For this exercise I calculated the volume per atom, lattice parameter c and density of 10 crystals of the WC type with PET-OMAD-S, running UPET, and collected the results in the table below. The mean atomic mass column is taken from the formula, not from the calculations.

| crystal | volume per atom (Å³) | mean atomic mass (u) | c (Å) | density (g/cm³) |
|---|---|---|---|---|
| CuRu | 12.630 | 82.3 | 4.30 | 10.82 |
| FeRu | 11.733 | 78.5 | 4.02 | 11.10 |
| YTe | 28.289 | 108.3 | 3.98 | 6.35 |
| SnP | 21.329 | 74.8 | 3.57 | 5.83 |
| NbAs | 17.115 | 83.9 | 3.49 | 8.14 |
| InP | 21.084 | 72.9 | 3.42 | 5.74 |
| TiSe | 16.470 | 63.4 | 3.36 | 6.39 |
| GaP | 17.101 | 50.3 | 3.16 | 4.89 |
| AlP | 16.521 | 29.0 | 3.08 | 2.91 |
| BP | 10.336 | 20.9 | 2.68 | 3.36 |

A larger lattice parameter c tends to come with a higher mean atomic mass here, although the pattern is not strict. Among the exceptions I count CuRu and YTe. Here the crystal with the larger lattice parameter c, CuRu (4.30 Å against 3.98 Å), has the lower mean atomic mass (82.3 u against 108.3 u). Of all entries, CuRu has the largest lattice parameter c, at 4.30 Å, and BP the smallest, at 2.68 Å. Along BP 2.68 Å, AlP 3.08 Å, GaP 3.16 Å, InP 3.42 Å only one element is replaced, each time by the next one down the same group, and the lattice parameter c goes up every time.